The table lists the Fermi velocity and mean nearest-neighbour distance of 7 crystals that contain tungsten, calculated with optB88-vdW in Quantum ESPRESSO.

```
crystal          mean Fermi velocity (×10⁵ m/s)  mean nearest-neighbour distance (Å)
WN (wurtzite)                             3.903                                2.002
WSi2 (fluorite)                           4.732                                2.562
WN (WC type)                              6.858                                2.205
W2Mo (I4/mmm)                             7.197                                2.747
WN (NiAs type)                            7.876                                2.197
WN (rock salt)                            8.013                                2.181
WSi2 (P6/mmm)                             8.145                                2.552
```

Between the mean nearest-neighbour distance and the Fermi velocity of these crystals there is no clear connection.